## Table of minimum direct gap and volume per atom for crystals that contain antimony

The table below gives minimum direct gap and volume per atom for 9 crystals that contain antimony, all calculated with rev-vdW-DF2 using VASP.

\begin{tabular}{lrrr}
\hline
crystal & structure & minimum direct gap (eV) & volume per atom (Å³) \\
\hline
ScGeSb3Te7 & P3m1 & 0.450 & 31.113 \\
SbF5 & P6\_3/mmc & 3.862 & 16.532 \\
ScPtSb & half-Heusler & 0.706 & 21.417 \\
ScSb3Te2Se4 & Cm & 0.794 & 28.122 \\
Ge2Sb2Te4S & R3m & 0.587 & 29.057 \\
Sb4Te3S3 & Cm & 0.567 & 28.352 \\
Tl6SbPO6 & Cm & 0.982 & 21.690 \\
B8SbN7 & Fmm2 & 1.314 & 10.461 \\
Sb4Te4SeS & Cm & 0.288 & 30.107 \\
\hline
\end{tabular}

As a rule, the larger the volume per atom, the smaller the minimum direct gap, although the trend is not strict. ScGeSb3Te7 does not fit the trend. Compared with Sb4Te4SeS, its volume per atom is larger (31.113 Å³ against 30.107 Å³), while its minimum direct gap is larger (0.450 eV against 0.288 eV). Of all entries, ScGeSb3Te7 has the largest volume per atom, at 31.113 Å³, and B8SbN7 has the smallest, at 10.461 Å³. Mean volume per atom: 29.350 Å³ for the 5 crystals that contain tellurium, 17.525 Å³ for all others.